# Table: band gap and electronic permittivity, crystals that contain nitrogen

Table of band gap and electronic permittivity, calculated with r2SCAN+D3(BJ)-ATM in the unnamed plane-wave code, covering 12 crystals that contain nitrogen. Mean atomic mass comes straight from the formula, not from the calculations.

| crystal | structure | mean atomic mass (u) | band gap (eV) | electronic relative permittivity |
|---|---|---|---|---|
| Zr3Ge3N8 | Imm2 | 43 | 1.157 | 8.244 |
| Ti2N2O | I4/mmm | 28 | 0.986 | 7.974 |
| Sc3InN4 | Pmm2 | 38 | 1.766 | 6.705 |
| ZrTiN2O | I4mm | 37 | 1.369 | 6.458 |
| Ge3N4 | Fd-3m | 39 | 2.709 | 6.266 |
| GaN | wurtzite | 42 | 2.395 | 5.396 |
| Si2GeN4 | Imma | 26 | 2.509 | 5.326 |
| Zr2N2O | I4/mmm | 45 | 2.047 | 5.294 |
| Al3InN4 | P3m1 | 31 | 1.853 | 4.870 |
| BN | wurtzite | 12 | 5.745 | 4.457 |
| BN | zinc blende | 12 | 5.009 | 4.450 |
| CdCN2 | R-3m | 38 | 2.817 | 4.150 |

Zr3Ge3N8 has the highest electronic permittivity, at 8.244. CdCN2 has the lowest, at 4.150. On the whole, crystals with a larger band gap have a lower electronic permittivity, though not without exception. Compare Ge3N4 with Al3InN4: Ge3N4 has the larger band gap (2.709 eV against 1.853 eV) but the higher electronic permittivity (6.266 against 4.870).